Crystals with the hcp structure: density, mean nearest-neighbour distance and lattice parameter c

For 10 crystals with the hcp structure, we calculated the density, mean nearest-neighbour distance and lattice parameter c with r2SCAN+D3(BJ) as implemented in GPAW.

```
crystal  density (g/cm³)  mean nearest-neighbour distance (Å)  c (Å)
Li                  0.57                               3.0279  5.082
Na                  1.05                               3.6846  6.177
Mg                  1.83                               3.1388  5.112
Be                  1.92                               2.2011  3.554
As                  6.24                               2.7317  3.533
In                  7.40                               3.2875  5.323
Sn                  7.46                               3.3124  5.358
Lu                 10.24                               3.3727  5.420
Ag                 10.57                               2.8677  4.761
Tl                 11.66                               3.3782  5.386
```

A larger mean nearest-neighbour distance generally goes with a larger lattice parameter c, although not in every case. As and Be run against this tendency. As has the larger mean nearest-neighbour distance of the two (2.7317 Å against 2.2011 Å), yet its lattice parameter c is smaller (3.533 Å against 3.554 Å). The lattice parameter c is largest for Na and smallest for As.